Results for crystals that contain oxygen: band gaps

For 16 crystals that contain oxygen, the band gaps were calculated with LDA in VASP. The results follow. All structures had been relaxed with PBE before these calculations. Mean atomic mass is determined by the formula and was not calculated.

```
crystal	mean atomic mass (u)	band gap (eV)
SiO2 (C222_1)	20.03	5.2
LiTaO3 (C2/c)	47.18	4.1
LaBO3 (P2_1/m)	39.54	4.0
Zr3HfO8 (Immm)	48.35	3.5
ZrTiZn2O6 (C2/m)	36.58	2.2
Lu2GaInO6 (P-6m2)	63.05	2.0
TiO2 (P4_2/mnm)	26.62	1.7
SrSnO3 (Imma)	50.87	1.6
Hf2GeO6 (Immm)	58.40	0.6
CO2 (P4_2/mnm)	14.67	0.4
VMnB2O6 (R-3)	22.35	0.0
BaSrTiNbO6 (Pmmm)	46.17	0.0
BaSrTiRuO6 (F-43m)	46.99	0.0
Ba2NbBiO6 (P4/mmm)	67.25	0.0
LaYNi2O6 (P4/mmm)	44.12	0.0
CuO (P4_2/mmc)	39.77	0.0
```

No clear relation between band gap and mean atomic mass is apparent in this table.